I ran LDA calculations in FLEUR for 8 crystals of space group P-3m1, and the table below gives the densities of states near the Fermi level that came out of them. The crystal structures themselves had been relaxed beforehand with r2SCAN. The mean atomic mass in the table is not a result of the calculations but follows directly from the formula. It is worth remembering that some of these crystals exist only on paper, and calculations of this kind don't show whether all of them can be made.

<table>
<tr><th>crystal</th><th>DOS within 0.2 eV of the Fermi level (states/eV per atom)</th><th>mean atomic mass (u)</th></tr>
<tr><td>HfNb2N3</td><td>0.4</td><td>68</td></tr>
<tr><td>ZrNb2N3</td><td>0.4</td><td>53</td></tr>
<tr><td>Hg2SnTe2Se</td><td>0.3</td><td>142</td></tr>
<tr><td>Cd2SnTe2Se</td><td>0.2</td><td>113</td></tr>
<tr><td>Zn2SnTe2Se</td><td>0.2</td><td>97</td></tr>
<tr><td>Al3CoNi2</td><td>0.6</td><td>43</td></tr>
<tr><td>Ti3MoSi2</td><td>0.8</td><td>49</td></tr>
<tr><td>Ti2CrN3</td><td>0.6</td><td>32</td></tr>
</table>

The mean atomic mass tends to move opposite to the density of states near the Fermi level, in the sense that crystals whose density of states near the Fermi level is higher mostly have a lower mean atomic mass. Not every pair fits, though. Hg2SnTe2Se has a density of states near the Fermi level of 0.3 states/eV per atom and Zn2SnTe2Se one of 0.2 states/eV per atom, so Hg2SnTe2Se is the one with the higher density of states near the Fermi level, and still its mean atomic mass of 142 u is higher than the 97 u of Zn2SnTe2Se.